### Data on mean nearest-neighbour distance and density for crystals that contain oxygen

Calculations with SevenNet-0 in SevenNet supplied the mean nearest-neighbour distance and density shown here for 10 crystals that contain oxygen. Unlike the other columns, the mean atomic mass comes directly from the formula, not from calculation.

| crystal | mean nearest-neighbour distance (Å) | mean atomic mass (u) | density (g/cm³) |
|---|---|---|---|
| GeO2 (C222_1) | 1.749 | 34.9 | 3.4 |
| SeO2 (P4_12_12) | 1.690 | 37.0 | 3.8 |
| MgAlGaO4 (Cm) | 1.917 | 26.4 | 4.3 |
| Zr2SiGeO8 (Cm) | 1.826 | 34.3 | 4.3 |
| TiSnO4 (P2_12_12_1) | 1.962 | 38.4 | 5.2 |
| TaAlGe2O8 (I-4m2) | 1.795 | 40.1 | 6.2 |
| BaCaRu2O6 (P4/mmm) | 2.143 | 47.6 | 6.2 |
| In3Ag5O4 (Pm) | 2.143 | 79.0 | 7.3 |
| LaPbO (P4/nmm) | 2.660 | 120.7 | 7.9 |
| ZrHfO4 (P4/nbm) | 2.106 | 55.6 | 8.2 |

At 2.660 Å, the mean nearest-neighbour distance of LaPbO is the largest listed. SeO2 sits at the other end with 1.690 Å. Sorting by mean nearest-neighbour distance shows a tendency: the larger the mean nearest-neighbour distance, the higher the density, with some departures. MgAlGaO4 and TaAlGe2O8 run against this tendency: MgAlGaO4 has the larger mean nearest-neighbour distance of the two (1.917 Å against 1.795 Å), yet its density is lower (4.3 g/cm³ against 6.2 g/cm³). Close in mean nearest-neighbour distance, at 2.143 Å and 2.106 Å, the crystals BaCaRu2O6 and ZrHfO4 still differ markedly in density, with 6.2 g/cm³ and 8.2 g/cm³.

Calculations of this kind do not show whether all of these crystals can be made. Some exist only on paper.